# Calculated effective electron mass, mean nearest-neighbour distance and density of crystals of space group P6_3mc

Below are 11 crystals of space group P6_3mc, each with its effective electron mass, mean nearest-neighbour distance and density as calculated with r2SCAN+rVV10 in the unnamed code.

| crystal | electron mass (mₑ) | mean nearest-neighbour distance (Å) | density (g/cm³) |
|---|---|---|---|
| PbO | 0.534 | 2.24 | 8.9 |
| ZnPbTe2 | 0.226 | 2.75 | 6.7 |
| ZnPbSe2 | 0.271 | 2.56 | 6.7 |
| ZnPbS2 | 0.330 | 2.45 | 5.9 |
| PbBr2 | 0.438 | 3.04 | 5.8 |
| SrNiO3 | 1.424 | 2.02 | 5.5 |
| GaInSe2 | 0.124 | 2.55 | 5.3 |
| GaInS2 | 0.196 | 2.43 | 4.3 |
| SnSiO4 | 0.508 | 1.66 | 2.6 |
| SiGeO4 | 0.508 | 1.62 | 2.4 |
| TiSiO4 | 2.915 | 1.65 | 1.9 |

SiGeO4 marks the lower end of the mean nearest-neighbour distance values with 1.62 Å, and PbBr2 the upper end with 3.04 Å. Ranking the crystals by mean nearest-neighbour distance and by density gives broadly similar orders, with a larger mean nearest-neighbour distance usually meaning a higher density.

PbBr2 departs from this tendency: its mean nearest-neighbour distance is larger than that of PbO (3.04 Å against 2.24 Å), yet its density is lower (5.8 g/cm³ against 8.9 g/cm³). In the series ZnPbS2 2.45 Å, ZnPbSe2 2.56 Å, ZnPbTe2 2.75 Å, one element moves down its group from entry to entry, and the mean nearest-neighbour distance increases every time.